Here are 11 crystals that contain yttrium with their formation energy, volume per atom and effective electron mass. The values come from PBEsol calculations run in VASP. The mean atomic mass column isn't a calculated result. It follows directly from the formula. Whether all of these crystals can be made is not something these calculations show. A few exist only on paper.

```
crystal       structure  formation energy (eV/atom)  volume per atom (Å³)  electron mass (mₑ)  mean atomic mass (u)
LuYF6             Fm-3m                      −4.064                19.854                 0.6                    47
LaLu3Y2O9            Cm                      −3.576                13.546                 1.0                    66
Y2ZrSiO7             Cm                      −3.413                14.475                 0.5                    37
RbY2AgF8         P2_1/m                      −3.363                15.499                 0.9                    44
YGaCu2O4          P-3m1                      −1.806                13.132                 0.4                    44
YSc3GaN5             Cm                      −1.588                11.585                 0.3                    36
YSc2InN4             Cm                      −1.430                12.338                 0.4                    44
Y2ScAl8InN12         Cm                      −1.416                12.029                 0.4                    30
YAlGaN3            P2_1                      −1.233                12.723                 0.6                    38
YAl6GaN8           C2/m                      −1.150                 9.370                 0.5                    27
Y2AlGaAs4            Cm                      −0.533                27.838                 0.1                    72
```

Volume per atom and mean atomic mass tend to move together here. The crystals with a larger volume per atom mostly show a higher mean atomic mass. Compare Y2ZrSiO7 and YSc2InN4: Y2ZrSiO7 has a volume per atom of 14.475 Å³ and YSc2InN4 one of 12.338 Å³, so Y2ZrSiO7 has the larger volume per atom. Its mean atomic mass is lower, though: 37 u for Y2ZrSiO7, 44 u for YSc2InN4. The same thing happens with RbY2AgF8 and LaLu3Y2O9. With 15.499 Å³, RbY2AgF8 has the larger volume per atom (against 13.546 Å³ for LaLu3Y2O9), but its mean atomic mass is lower: 44 u against 66 u.